**Crystals of space group Pmmn that contain carbon compared by lattice parameter a and lattice parameter b**

For 8 crystals of space group Pmmn that contain carbon, the lattice parameter a and lattice parameter b were computed at the PBEsol level with VASP 6.6.1. The table gives the results.

```
crystal  a (Å)  b (Å)
ZrTiC2   3.277  4.816
Hf2CN    3.222  4.541
ScTaC2   3.179  4.491
HfTiC2   3.153  4.476
Nb2CN    3.126  4.397
TiTaC2   3.095  4.382
RuC2     2.544  4.332
Ti2CN    3.004  4.245
```

In most pairs of crystals, the one with the larger lattice parameter a also has the larger lattice parameter b. Compare Ti2CN and RuC2: the lattice parameter a is 3.004 Å for Ti2CN and 2.544 Å for RuC2, while the lattice parameter b is 4.245 Å and 4.332 Å. Against the tendency, the lattice parameter b of Ti2CN is smaller. The lattice parameter a spans from 2.544 Å for RuC2 to 3.277 Å for ZrTiC2.